Calculated minimum direct gap, mean nearest-neighbour distance and formation energy for crystals of four elements

This table lists the minimum direct gap, mean nearest-neighbour distance and formation energy of 12 crystals of four elements. The values were calculated with PBE+D3(BJ) in GPAW. The mean atomic mass column was not calculated. It comes from the formula of each crystal.

| crystal | minimum direct gap (eV) | mean nearest-neighbour distance (Å) | mean atomic mass (u) | formation energy (eV/atom) |
|---|---|---|---|---|
| CaTiCl2O2 (Pmm2) | 1.547 | 2.19 | 32 | -2.55 |
| ZrTi3N4Cl4 (Cmm2) | 0.835 | 2.16 | 36 | -1.67 |
| Al2Ga5InS8 (P3m1) | 1.418 | 2.37 | 48 | -0.76 |
| CuSbCl2F2 (Pmn2_1) | 1.021 | 2.16 | 49 | -1.23 |
| ScCuBr2Cl2 (Cm) | 0.685 | 2.50 | 57 | -1.49 |
| ZrSn4Se2S8 (P3m1) | 1.014 | 2.60 | 65 | -0.74 |
| InCuP2Se6 (P-31c) | 0.178 | 2.32 | 71 | -0.19 |
| GaIn3Se3S (Cm) | 0.514 | 2.54 | 85 | -0.53 |
| Ga5In3TeSe7 (Cm) | 0.480 | 2.52 | 86 | -0.49 |
| Cs2Au2Br3Cl3 (Fmm2) | 0.382 | 2.70 | 101 | -1.12 |
| BiSbTeSe2 (C2/m) | 0.249 | 2.88 | 123 | -0.25 |
| Bi3SbTe3Se3 (Pm) | 0.331 | 2.92 | 137 | -0.26 |

The columns for mean nearest-neighbour distance and mean atomic mass show a trend. The mean atomic mass mostly increases as the mean nearest-neighbour distance increases. One exception can be seen when ScCuBr2Cl2 is compared with InCuP2Se6. ScCuBr2Cl2 has the larger mean nearest-neighbour distance, 2.50 Å against 2.32 Å. But its mean atomic mass is lower, 57 u against 71 u. Likewise, ZrSn4Se2S8 and Ga5In3TeSe7 go against the tendency. The mean nearest-neighbour distance is larger for ZrSn4Se2S8 (2.60 Å) than for Ga5In3TeSe7 (2.52 Å). The mean atomic mass of ZrSn4Se2S8 (65 u) is nevertheless lower than that of Ga5In3TeSe7 (86 u).